Crystals of space group R3m, with calculated formation energy, estimated Vickers hardness, elastic constant C12 and longitudinal speed of sound

For 9 crystals of space group R3m, the formation energy, estimated Vickers hardness, elastic constant C12 and longitudinal speed of sound were calculated with PET-OMat-S, using UPET 0.3.1. The results are given in the following table.

```
crystal	formation energy (eV/atom)	estimated Vickers hardness (GPa)	C12 (GPa)	longitudinal speed of sound (km/s)
GaIn3SbAs3	-0.216	3.91	30.72	3.9
Al4Sb3As	-0.204	4.48	32.72	4.8
AlGa4Sb3As2	-0.190	4.55	29.59	4.3
Al5Sb2P3	-0.357	5.17	36.91	5.8
Ga4SbAs2P	-0.265	5.33	30.95	4.6
Al7Sb2As2P3	-0.392	5.44	38.02	5.8
Al5As3P2	-0.530	6.34	44.81	6.4
Ga2AsP	-0.366	6.45	37.86	5.2
AlBP2	-0.231	10.41	44.13	8.8
```

Of all entries, Al5As3P2 has the highest elastic constant C12 (44.81 GPa) and AlGa4Sb3As2 the lowest (29.59 GPa). The data show that a higher elastic constant C12 is usually found alongside a higher longitudinal speed of sound.

An exception is found in AlGa4Sb3As2 and GaIn3SbAs3: the longitudinal speed of sound of AlGa4Sb3As2 is higher (4.3 km/s against 3.9 km/s), but its elastic constant C12 of 29.59 GPa is lower than the 30.72 GPa of GaIn3SbAs3. For the 6 entries that contain antimony, the mean elastic constant C12 comes to 33.15 GPa. The rest of the table averages 42.27 GPa.